# Minimum direct gap and ionisation energy across films with (11-20) faces

For 14 films with (11-20) faces we calculated the minimum direct gap and ionisation energy with PBE+D3(BJ) in GPAW 26.7.0, and the results are gathered in the table below. These calculations start from structures that had already been relaxed with PBEsol.

```
crystal           crystal structure             film  minimum direct gap (eV)  ionisation energy (eV)
SnGeSiC(11-20)                 P3m1            7.4 Å                      0.3                    4.50
InBP2(11-20)                    R3m            5.4 Å                      0.4                    4.24
Si2Ge3C(11-20)                 P3m1            3.7 Å                      0.7                    4.70
SrCaO2(11-20)                 P-6m2            5.1 Å                      0.8                    2.42
AlGa2BAs4(11-20)               P3m1            9.6 Å                      1.0                    4.98
GaAlSb2(11-20)                  R3m            8.7 Å                      1.1                    4.53
GaInBiSb(11-20)                 R3m            4.5 Å                      1.2                    4.61
GaSb(11-20)                wurtzite            4.3 Å                      1.3                    4.88
Ge3Sn(11-20)                    R3m  6.3 Å, H-capped                      1.4                    4.51
CdTe(11-20)                wurtzite           11.5 Å                      1.5                    5.33
Ga3SbAsP(11-20)                P3m1            4.1 Å                      1.8                    5.04
Al2GaAs2P(11-20)               P3m1            4.0 Å                      2.0                    5.59
GaAlN2(11-20)                  P3m1            9.4 Å                      2.4                    5.82
MgZnSe2(11-20)                  R3m            4.1 Å                      3.0                    6.10
```

On the whole, the minimum direct gap follows the ionisation energy: where the ionisation energy is higher, the minimum direct gap tends to be larger too. One exception to this is AlGa2BAs4(11-20), which has a higher ionisation energy than Ge3Sn(11-20) (4.98 eV against 4.51 eV), yet its minimum direct gap of 1.0 eV is smaller than the 1.4 eV of Ge3Sn(11-20).

Looking at the minimum direct gap, the values span from 0.3 eV for SnGeSiC(11-20) to 3.0 eV for MgZnSe2(11-20). A similar ionisation energy does not guarantee a similar minimum direct gap, as SnGeSiC(11-20) and Ge3Sn(11-20) show. Their ionisation energy values are 4.50 eV and 4.51 eV, but their minimum direct gap values are 0.3 eV and 1.4 eV. Taken as a group, the 3 crystals that contain germanium have a mean minimum direct gap of 0.8 eV, the others one of 1.5 eV.